Crystals of four elements, calculated formation energy, density of states near the Fermi level and mean nearest-neighbour distance

Table lists 17 crystals of four elements with formation energy, density of states near the Fermi level and mean nearest-neighbour distance, calculated with PBEsol in GPAW. The mean atomic mass needs no calculation and is given from the formula.

| crystal | structure | formation energy (eV/atom) | mean atomic mass (u) | DOS within 0.2 eV of the Fermi level (states/eV per atom) | mean nearest-neighbour distance (Å) |
|---|---|---|---|---|---|
| In2CdGeBi4 | I-42m | 0.114 | 156 | 0.1 | 2.80 |
| CoAuSi2As2 | R3m | -0.010 | 77 | 0.6 | 2.43 |
| Ir3Mo3SiGe2 | P-6 | -0.249 | 115 | 0.9 | 2.44 |
| SrAg4BiSb | R3m | -0.262 | 121 | 0.2 | 2.90 |
| WMoAs2P2 | Cm | -0.342 | 82 | 0.2 | 2.36 |
| Al4CoNi2Ir | Pmmm | -0.698 | 60 | 0.5 | 2.48 |
| Hf3Co3SiGe2 | P-6 | -0.749 | 98 | 0.7 | 2.50 |
| Ba2NiWSe6 | Fm-3m | -0.802 | 99 | 0.7 | 2.65 |
| CaLaPd4Ge4 | C2/m | -0.813 | 90 | 0.5 | 2.62 |
| Nb4VC2N3 | P-6m2 | -0.893 | 49 | 0.5 | 2.18 |
| Cs2AgAsBr6 | P4/mmm | -1.128 | 93 | 0.1 | 2.87 |
| Cs2SiSnO4 | P-3m1 | -1.188 | 60 | 0.4 | 2.39 |
| Ta2Nb2VN5 | P-6m2 | -1.311 | 67 | 0.1 | 2.18 |
| Zr2Ta2VN5 | P-6m2 | -1.345 | 67 | 0.4 | 2.19 |
| CsLaTi2S6 | P-6m2 | -1.466 | 56 | 0.3 | 2.58 |
| Al2RuBiO6 | R3 | -1.886 | 46 | 0.4 | 1.94 |
| HfV2PbO6 | Fm-3m | -1.918 | 58 | 0.6 | 2.05 |

The largest mean nearest-neighbour distance belongs to SrAg4BiSb (2.90 Å) and the smallest to Al2RuBiO6 (1.94 Å). Where the mean nearest-neighbour distance is larger, the mean atomic mass is mostly higher too. CsLaTi2S6 vs WMoAs2P2: the mean nearest-neighbour distance of CsLaTi2S6 is larger (2.58 Å vs 2.36 Å), its mean atomic mass lower (56 u vs 82 u). Contrary to the trend.